# Calculated maximum gap near the Fermi level and maximum atomic spin moment of point defects in crystals that contain sulfur

For 10 point defects in crystals that contain sulfur, this entry gives maximum gap near the Fermi level and maximum atomic spin moment as obtained from PBE calculations in the unnamed plane-wave code.

| crystal | crystal structure | defect | max. gap near the Fermi level (eV) | max. spin moment of an atom (μB) |
|---|---|---|---|---|
| RbLuSO | R3m | Rb interstitial, cell of 29 atoms | 2.0 | 0.02 |
| Ga4In2SeS5 | – | Cd-doped, sheet, cell of 36 atoms | 1.2 | 0.08 |
| MgS | rock salt | As-doped, cell of 54 atoms | 2.0 | 0.31 |
| Mg2ZnSe2S | I-4m2 | 20% As | 1.3 | 0.31 |
| SnS2 | Fd-3m | Sn vacancy, cell of 47 atoms | 0.5 | 0.43 |
| VS2O8 | R3 | O vacancy (site 3 of 8), cell of 32 atoms | 1.2 | 0.77 |
| KCrP2S7 | C2 | 4.76% As | 0.8 | 2.61 |
| Cr4AlCuS8 | F-43m | Co-doped, cell of 28 atoms | 0.3 | 2.67 |
| MnS | R-3m | Fe-doped, cell of 28 atoms | 0.2 | 4.08 |
| CdS | I-4m2 | 25% Mn, +2% biaxial strain in the (001) plane | 0.4 | 4.10 |

The maximum gap near the Fermi level and the maximum atomic spin moment mostly move in opposite directions in this table. Compared with Cd-doped Ga4In2SeS5, As-doped MgS has a larger maximum gap near the Fermi level, 2.0 eV against 1.2 eV. Even so, its maximum atomic spin moment of 0.31 μB is larger than that of Cd-doped Ga4In2SeS5, 0.08 μB.